Calculated here with PBEsol in the unnamed code: Debye temperature, elastic constant C12 and Drude plasma energy of 11 crystals of space group F-43m, one row per crystal.

```
crystal   elastic Debye temperature (K)  C12 (GPa)  Drude plasma energy (eV)
NbWMo2                              411     164.63                     7.480
TiTaRuW                             332     177.79                     5.410
GaAgPtRu                            258     192.41                     4.925
TiCu4Ir                             376     144.64                     3.214
TiNbRhMo                            434     135.17                     4.120
InCu4Pd                             308     127.90                     5.077
TiIrWMo                             393     196.04                     4.366
HfTaAl4                             451      67.98                     4.200
TaRuWMo                             380     203.30                     5.039
TiAlNiCu                            464     143.25                     3.282
ZrTiIrMo                            370     132.10                     5.150
```

For this set, Debye temperature shows no obvious dependence on elastic constant C12. Looking down the elastic constant C12 column, the values run from 67.98 GPa for HfTaAl4 to 203.30 GPa for TaRuWMo. GaAgPtRu and TiIrWMo have nearly the same elastic constant C12 (192.41 GPa and 196.04 GPa), but their Debye temperature differs clearly: 258 K against 393 K.